For 6 crystals of space group Immm that contain molybdenum I calculated the volume per atom and density with PBE, using the unnamed plane-wave code. The results are in the table. The mean atomic mass was not a result of the calculations but followed from the formula.

| crystal | mean atomic mass (u) | volume per atom (Å³) | density (g/cm³) |
|---|---|---|---|
| Mo2Sn | 104 | 18.0 | 9.6 |
| Cr2MoGe6 | 71 | 14.5 | 8.1 |
| Os2Mo | 159 | 14.8 | 17.8 |
| CrMo2Si6 | 46 | 13.1 | 5.8 |
| Ta2Mo | 153 | 20.4 | 12.4 |
| TiMo2Ge6 | 75 | 15.7 | 8.0 |

The volume per atom ranged from 13.1 Å³ for CrMo2Si6 up to 20.4 Å³ for Ta2Mo. Crystals with a larger volume per atom mostly had a higher mean atomic mass as well. This did not hold for Mo2Sn compared with Os2Mo. With a larger volume per atom of 18.0 Å³ against 14.8 Å³, Mo2Sn still had a lower mean atomic mass, 104 u against 159 u.